The table lists distance to the site's neighbours and change in volume per atom for 8 point defects in crystals that contain sulfur. All values were calculated at the CHGNet 0.3.0 level with the chgnet package.

```
crystal  crystal structure                                                              defect  mean distance to neighbours (Å)  change in volume (%)
BaS              rock salt                                                            6.25% La                           2.9884                 -1.82
MgCdTeS               P3m1  Li-doped, +1% biaxial strain in the (0001) plane, cell of 36 atoms                           2.7047                 -0.43
CuInS2               I-42d                                          Na-doped, cell of 40 atoms                           2.6856                  0.01
CdHg2S3               P3m1                                          Sb-doped, cell of 24 atoms                           2.6837                  1.11
Zn3HgS4               P3m1                 6.25% Br, +0.75% biaxial strain in the (0001) plane                           2.8328                  2.24
Cu2SiS3             Cmc2_1                                          Cd-doped, cell of 36 atoms                           2.5476                  2.29
Cd6SeS5               P3m1                                                              20% As                           2.6878                  3.07
ZnS               wurtzite                                                              25% Sb                           2.7772                  9.51
```

Across the listed crystals, distance to the site's neighbours and change in volume per atom vary without a clear connection. Of all entries, ZnS with 25% Sb has the largest change in volume per atom, at 9.51 %, and BaS with 6.25% La the smallest, at -1.82 %.